The mean nearest-neighbour distance and surface energy of films with (001) faces, as calculated

Below are the mean nearest-neighbour distance and surface energy of 12 films with (001) faces, all calculated with SevenNet-l3i5 in SevenNet.

| crystal | crystal structure | film | mean nearest-neighbour distance (Å) | surface energy (J/m²) |
|---|---|---|---|---|
| ZrSiO4(001) | I4_1/a | 5.3 Å | 1.7439 | 0.875 |
| TaNO(001) | P2_1/c | 5.2 Å | 1.9252 | 1.183 |
| MgHf2O5(001) | Cmcm | 5.2 Å | 1.9360 | 1.639 |
| SrZrO3(001) | Pnma | 8.6 Å | 2.1417 | 1.057 |
| InN(001) | rock salt | 4.7 Å | 2.2581 | 0.635 |
| NiSi(001) | Pnma | 11.2 Å | 2.2879 | 1.689 |
| Th2CeO6(001) | Immm | 5.8 Å | 2.3368 | 1.264 |
| TiSi2(001) | Cmcm | 3.6 Å | 2.4409 | 1.835 |
| FeTe2(001) | Pnnm | 7.8 Å | 2.4517 | 0.667 |
| PdTeSe(001) | C2/m | 11.5 Å | 2.5739 | 0.202 |
| Ta3Si5Ge(001) | C2 | 13.2 Å | 2.6079 | 1.704 |
| Pt(001) | fcc | 15.9 Å | 2.7922 | 1.626 |

The largest mean nearest-neighbour distance belongs to Pt(001) (2.7922 Å), while ZrSiO4(001) has the smallest (1.7439 Å). The surface energy and the mean nearest-neighbour distance don't seem to be related in any clear way here. Take MgHf2O5(001) and Pt(001). Their surface energy is almost equal (1.639 J/m² against 1.626 J/m²), while their mean nearest-neighbour distance differs clearly (1.9360 Å against 2.7922 Å).